Here we look at 17 point defects in crystals that contain cadmium. For each one, the table gives the change in volume per atom and distance to the site's neighbours, calculated with PBE using CP2K.

| crystal | crystal structure | defect | change in volume (%) | mean distance to neighbours (Å) |
|---|---|---|---|---|
| TiCd | P4/nmm | 25% Pb | 6.8 | 3.19 |
| Cd2TeSe | R3m | I-doped, cell of 28 atoms | 3.7 | 3.15 |
| CaZnCd | Ima2 | 25% Au | -2.5 | 3.10 |
| CdPd5As | P4/mmm | 20% Zn | -0.1 | 2.86 |
| Cd2SeS | P4/mmm | 12.5% As | 1.1 | 2.86 |
| Cd3SeS2 | P3m1 | 25% As | -0.1 | 2.71 |
| CaCdPCl | Pmm2 | 25% S | -0.7 | 2.63 |
| Cd4SeS3 | Amm2 | As-doped, cell of 32 atoms | -0.1 | 2.63 |
| Zn3Cd2Te3Se2 | R3m | 16.7% P | -3.6 | 2.53 |
| Zn4CdSe5 | R3m | 20% As | -0.3 | 2.51 |
| CdZnS2 | P-4m2 | Au-doped, cell of 32 atoms | -0.9 | 2.49 |
| Zn4CdTeS4 | R3m | 25% Ga | 4.1 | 2.44 |
| CdO | wurtzite | La-doped, cell of 36 atoms | 1.5 | 2.31 |
| Cd4SiSnO8 | F-43m | 25% In | 1.4 | 2.30 |
| MgCd3O4 | P-43m | 16.7% Y | 1.8 | 2.17 |
| ZnCdSeS | Pmm2 | N-doped, cell of 32 atoms | -2.9 | 2.09 |
| MgZn4CdO6 | P3m1 | 16.7% N | 0.0 | 2.04 |

The largest change in volume per atom belongs to TiCd with 25% Pb (6.8 %), and the smallest to Zn3Cd2Te3Se2 with 16.7% P (-3.6 %). The distance to the site's neighbours does not follow the change in volume per atom in any clear way for these crystals. Averaged over the 7 crystals that contain zinc, the change in volume per atom is -0.9 %. Over all the others, it is 1.5 %.